## Results for tin-doped crystals: distance to the site's neighbours and change in volume per atom

Each of the 13 tin-doped crystals below is given with its distance to the site's neighbours and change in volume per atom. These were calculated with CHGNet 0.3.0 in the chgnet package.

| crystal | crystal structure | defect | mean distance to neighbours (Å) | change in volume (%) |
|---|---|---|---|---|
| Mn3Si | Fm-3m | Sn-doped, cell of 32 atoms | 2.5865 | 2.53 |
| Sc4AlN5 | R-3m | Sn-doped, cell of 40 atoms | 2.2073 | 2.26 |
| InGaZnO4 | R3m | Sn-doped, cell of 28 atoms | 2.0625 | 3.02 |
| GaInCu2Te4 | I-4 | Sn-doped, cell of 32 atoms | 2.9241 | 1.54 |
| Co2NiSi6 | I4/mmm | Sn-doped, cell of 36 atoms | 2.4935 | 2.91 |
| InSb | zinc blende | Sn-doped, cell of 32 atoms | 2.8352 | -0.03 |
| Al5InSb6 | Pm | Sn-doped, cell of 24 atoms | 2.8697 | 2.50 |
| ZnO | zinc blende | Sn-doped, cell of 32 atoms | 2.2344 | 2.75 |
| ScGaIn2N4 | P3m1 | Sn-doped, cell of 32 atoms | 2.1290 | 1.86 |
| PbTe | rock salt | Sn-doped, cell of 32 atoms | 3.2198 | -0.52 |
| Sr3SiO | Imma | Sn-doped, cell of 40 atoms | 3.6726 | 0.98 |
| GaAlSb2 | P3m1 | Sn-doped, cell of 48 atoms | 2.8598 | 1.12 |
| SiGeO4 | Cmmm | Sn-doped, cell of 24 atoms | 2.0245 | 3.66 |

A larger change in volume per atom goes with a smaller distance to the site's neighbours in most cases here. Compare Sn-doped Mn3Si and Sn-doped ScGaIn2N4. The change in volume per atom is larger for Sn-doped Mn3Si (2.53 %) than for Sn-doped ScGaIn2N4 (1.86 %). The distance to the site's neighbours is larger for Sn-doped Mn3Si (2.5865 Å) than for Sn-doped ScGaIn2N4 (2.1290 Å).